In the table below, 10 crystals of space group I-42d are listed together with their mean nearest-neighbour distance and formation energy, which were calculated with PBE+D3 using CP2K.

```
crystal  mean nearest-neighbour distance (Å)  formation energy (eV/atom)
ZnCl2                                   2.30                      -1.249
KInSe2                                  2.78                      -0.955
MgCdSe2                                 2.60                      -0.923
CuInS2                                  2.35                      -0.602
GaCuSe2                                 2.42                      -0.522
ZnBi2S4                                 2.49                      -0.502
CdBi2S4                                 2.64                      -0.490
InAgSe2                                 2.62                      -0.437
SnS2                                    2.44                      -0.347
CdSiAs2                                 2.44                      -0.148
```

KInSe2 is found to have the largest mean nearest-neighbour distance in the table (2.78 Å), while ZnCl2 has the smallest (2.30 Å). The formation energy and the mean nearest-neighbour distance do not appear to be related in any clear way here.